The table below lists the density and density of states near the Fermi level of 10 crystals that contain tungsten, all calculated with PBEsol in the unnamed code.

| crystal | structure | density (g/cm³) | DOS within 0.2 eV of the Fermi level (states/eV per atom) |
|---|---|---|---|
| TaW2SiGe5 | Cm | 11.596 | 0.32 |
| ZrNbW2N2 | Amm2 | 12.077 | 0.61 |
| Ta2W3CN4 | Amm2 | 15.769 | 0.33 |
| WTeO6 | P4/mmm | 6.211 | 0.08 |
| ZrW2N3 | I4/mmm | 13.172 | 0.51 |
| Ta3WC4 | Pm-3m | 14.945 | 0.35 |
| Ta4WMo5 | P4/mmm | 14.261 | 0.53 |
| W5Mo4 | P-3m1 | 15.492 | 0.51 |
| Nb2W3 | R-3m | 14.998 | 0.47 |
| TaW2Mo | P2/m | 16.731 | 0.37 |

In this table we could not see any clear relation between the density and the density of states near the Fermi level. The density of states near the Fermi level ranges from 0.08 states/eV per atom for WTeO6 up to 0.61 states/eV per atom for ZrNbW2N2.